**Calculated ionisation energy and band gap of films that contain oxygen**

This table gives 7 films that contain oxygen and their ionisation energy and band gap. All values come from LDA calculations run in GPAW. The calculations used structures relaxed beforehand with HSE06.

| crystal | crystal structure | film | ionisation energy (eV) | band gap (eV) |
|---|---|---|---|---|
| ZnMoO4(001) | P2/c | 4.9 Å | 8.1 | 3.06 |
| BiVO4(100) | I4_1/amd | 7.3 Å | 7.6 | 3.01 |
| Li2O(311) | antifluorite | 13.8 Å | 4.5 | 2.83 |
| SrGeTeO6(11-20) | P312 | 10.2 Å | 7.1 | 1.84 |
| SnO2(101) | rutile | 5.3 Å | 7.4 | 0.75 |
| MgVO3(110) | Cmcm | 14.0 Å | 4.1 | 0.28 |
| Bi2SO2(001) | Pnnm | 9.5 Å | 4.7 | 0.32 |

- The ionisation energy and the band gap tend to rise together. A higher ionisation energy usually goes with a larger band gap.
- SnO2(101) goes against this tendency when set beside Li2O(311). Its ionisation energy is higher (7.4 eV against 4.5 eV). Its band gap is smaller (0.75 eV against 2.83 eV).
- Among these crystals, the ionisation energy is highest for ZnMoO4(001) and lowest for MgVO3(110). The values are 8.1 eV and 4.1 eV.